The data cover 9 sheets that contain sulfur. For each one the table gives the band gap and mean nearest-neighbour distance. We calculated them with r2SCAN+D3(BJ), using GPAW 26.7.0.

<table>
<tr><th>crystal</th><th>form</th><th>band gap (eV)</th><th>mean nearest-neighbour distance (Å)</th></tr>
<tr><td>ScTaS6</td><td>single layer</td><td>0.000</td><td>2.29</td></tr>
<tr><td>GaS</td><td>parallel, S over Ga</td><td>2.420</td><td>2.34</td></tr>
<tr><td>ZnIn2S4</td><td>single layer</td><td>0.000</td><td>2.41</td></tr>
<tr><td>SnSeS</td><td>turned 180°, Se over Se</td><td>1.130</td><td>2.63</td></tr>
<tr><td>Al2SeS</td><td>turned 180°, Se over S</td><td>2.129</td><td>2.38</td></tr>
<tr><td>TaS2</td><td>2 layers</td><td>0.000</td><td>2.47</td></tr>
<tr><td>W3MoSeS7</td><td>single layer</td><td>1.837</td><td>2.41</td></tr>
<tr><td>ReWMoS6</td><td>single layer</td><td>0.000</td><td>2.38</td></tr>
<tr><td>CdSnS2</td><td>2 layers</td><td>0.721</td><td>2.54</td></tr>
</table>

Knowing the mean nearest-neighbour distance of a crystal here does not help predict its band gap. The largest mean nearest-neighbour distance belongs to SnSeS (2.63 Å). The smallest mean nearest-neighbour distance belongs to ScTaS6 (2.29 Å).